The mean nearest-neighbour distance, band gap and ionisation energy of films with (110) faces

The values in the table come from r2SCAN calculations in VASP 6.6.1 and give the mean nearest-neighbour distance, band gap and ionisation energy of 11 films with (110) faces.

| crystal | crystal structure | film | mean nearest-neighbour distance (Å) | band gap (eV) | ionisation energy (eV) |
|---|---|---|---|---|---|
| SrS(110) | rock salt | 12.7 Å | 2.93 | 2.56 | 4.28 |
| MgTe(110) | rock salt | 12.5 Å | 2.83 | 1.05 | 4.98 |
| InAs(110) | zinc blende | 6.5 Å | 2.63 | 0.72 | 5.13 |
| GaAs(110) | zinc blende | 10.2 Å | 2.44 | 1.06 | 5.17 |
| BAs(110) | zinc blende | 16.9 Å | 2.05 | 0.55 | 5.27 |
| ZnO(110) | rock salt | 6.0 Å | 2.01 | 0.46 | 5.33 |
| CdGeAs2(110) | I-42d | 4.3 Å | 2.41 | 1.14 | 5.54 |
| Zn2CdS3(110) | Cmc2_1 | 17.5 Å | 2.34 | 2.50 | 6.25 |
| SnS2(110) | I-42d | 10.1 Å | 2.35 | 1.98 | 6.78 |
| TiO2(110) | I4_1/amd | 5.3 Å | 1.82 | 3.25 | 7.55 |
| SiGeO4(110) | C222_1 | 5.0 Å | 1.65 | 5.01 | 8.78 |

On the whole, the ionisation energy falls as the mean nearest-neighbour distance rises, with some exceptions. SnS2(110) and ZnO(110) go against this tendency: SnS2(110) has the larger mean nearest-neighbour distance (2.35 Å against 2.01 Å), yet its ionisation energy is higher (6.78 eV against 5.33 eV).

The same happens for CdGeAs2(110) and BAs(110). Here CdGeAs2(110) has the larger mean nearest-neighbour distance of the two, 2.41 Å against 2.05 Å for BAs(110), and yet its ionisation energy is higher, at 5.54 eV compared with 5.27 eV. SrS(110) has the largest mean nearest-neighbour distance in the table, 2.93 Å, and SiGeO4(110) has the smallest, 1.65 Å.